## Computed longitudinal speed of sound, shear modulus and bulk modulus for crystals that contain tin

Here are 9 crystals that contain tin. Their longitudinal speed of sound, shear modulus and bulk modulus were calculated with SevenNet-l3i5 in SevenNet.

```
crystal,longitudinal speed of sound (km/s),shear modulus (GPa),bulk modulus (GPa)
Hf2Sn2SeS7 (Cm),3.489,20,35.6
SnS2 (Fd-3m),3.897,20,36.1
CaSn3 (Cu3Au type),2.980,8,43.1
TiSnPb2O6 (Pmm2),3.578,25,62.9
Cd3SnS4 (Cmmm),4.143,22,66.1
Ba3Nb2SnO9 (Cmmm),6.112,75,144.3
HfZn4SnO8 (P2/m),5.785,57,149.0
Sr3Nb2SnO9 (P4/mmm),6.649,72,155.7
V6InSn (Pm-3),5.254,33,156.1
```

At 156.1 GPa, the bulk modulus of V6InSn is the highest here. The bulk modulus of Hf2Sn2SeS7, 35.6 GPa, is the lowest. The longitudinal speed of sound and the bulk modulus tend to move together: higher longitudinal speed of sound, higher bulk modulus.

Compare Ba3Nb2SnO9 and V6InSn: the longitudinal speed of sound of Ba3Nb2SnO9 is higher (6.112 km/s against 5.254 km/s), while its bulk modulus is lower (144.3 GPa against 156.1 GPa). Split the table: the 3 crystals that contain sulfur average 45.9 GPa in bulk modulus, the others 118.5 GPa.